Below are the maximum shift of a host atom and maximum gap near the Fermi level of 11 point defects in crystals that contain phosphorus. They were calculated with r2SCAN. The program was the unnamed code.

| crystal | crystal structure | defect | max. shift of a host atom (Å) | max. gap near the Fermi level (eV) |
|---|---|---|---|---|
| In4PN3 | P-43m | P vacancy, cell of 31 atoms | 0.224 | 0.2 |
| Ga2BP3 | Cc | B-on-Ga antisite (site 1 of 2), cell of 36 atoms | 0.253 | 1.3 |
| Ca3Zn2Cu2P4 | P-3m1 | H interstitial, cell of 45 atoms | 0.244 | 0.3 |
| BPO4 | I-4 | O interstitial, cell of 49 atoms | 0.723 | 5.6 |
| Al2SbP | P3m1 | Al vacancy (next to 1 P and 3 Sb), cell of 35 atoms | 0.382 | 0.4 |
| BeSnAsP | Cc | P vacancy, cell of 31 atoms | 0.505 | 0.5 |
| Cd2Sn2AsP3 | C2 | As vacancy, cell of 31 atoms | 0.367 | 0.4 |
| Ga2InP3 | I-4m2 | Ga vacancy, cell of 29 atoms | 0.192 | 1.5 |
| Al5GaAs3P3 | P3m1 | Ga-on-Al antisite (site 3 of 5), cell of 48 atoms | 0.004 | 1.7 |
| Cu4SnP10 | R3m | Cu vacancy (3-fold site), cell of 29 atoms | 0.093 | 0.7 |
| In3SbAsP | Imm2 | In vacancy (next to 2 As and 2 P), cell of 29 atoms | 0.312 | 0.2 |

Sorting these crystals by maximum shift of a host atom gives no clear pattern in the maximum gap near the Fermi level. The mean maximum shift of a host atom is 0.150 Å for the 3 crystals that contain gallium. It is 0.356 Å for all other crystals.